### Density and mean nearest-neighbour distance of crystals of space group C2/m that contain tin

The following table contains calculated values of the density and mean nearest-neighbour distance for 16 crystals of space group C2/m that contain tin. The calculations were carried out in UPET with PET-OMat-S. It should be noted that the mean atomic mass is taken from the formula rather than from the calculations.

| crystal | density (g/cm³) | mean nearest-neighbour distance (Å) | mean atomic mass (u) |
|---|---|---|---|
| Sn3Te2Se | 6.1 | 3.09 | 115 |
| In2Ag3Sn2 | 8.1 | 2.97 | 113 |
| Sn2TeSe | 6.1 | 3.08 | 111 |
| PbSnS2 | 6.2 | 2.93 | 98 |
| Sn4TeSeS2 | 5.6 | 2.98 | 93 |
| Ge3Sn2Se5 | 5.7 | 2.81 | 85 |
| SiGeSn2 | 4.9 | 2.55 | 85 |
| PtSn3Se4S4 | 5.4 | 2.54 | 83 |
| SiGe2Sn | 4.7 | 2.49 | 73 |
| CoNi2Sn2S2 | 6.9 | 2.33 | 68 |
| SnO | 6.0 | 2.22 | 67 |
| Zr2PtSnS8 | 4.5 | 2.48 | 63 |
| Zr2HfSn3N8 | 7.2 | 2.14 | 59 |
| Na6CdSn2 | 3.0 | 3.09 | 54 |
| Zn2Sn3O8 | 6.1 | 2.06 | 47 |
| V5SnN6 | 6.6 | 2.05 | 38 |

Sn2TeSe (mean nearest-neighbour distance 3.08 Å, mean atomic mass 111 u) and Na6CdSn2 (mean nearest-neighbour distance 3.09 Å, mean atomic mass 54 u) agree closely in the first property but not in the second. For most entries, a larger mean nearest-neighbour distance is accompanied by a higher mean atomic mass. This does not hold for Na6CdSn2 and SiGeSn2. The mean nearest-neighbour distance of Na6CdSn2 is larger (3.09 Å against 2.55 Å), but its mean atomic mass is lower (54 u against 85 u).

Some of the crystals considered here exist only on paper, and calculations of this kind give no indication of whether all of them can be made.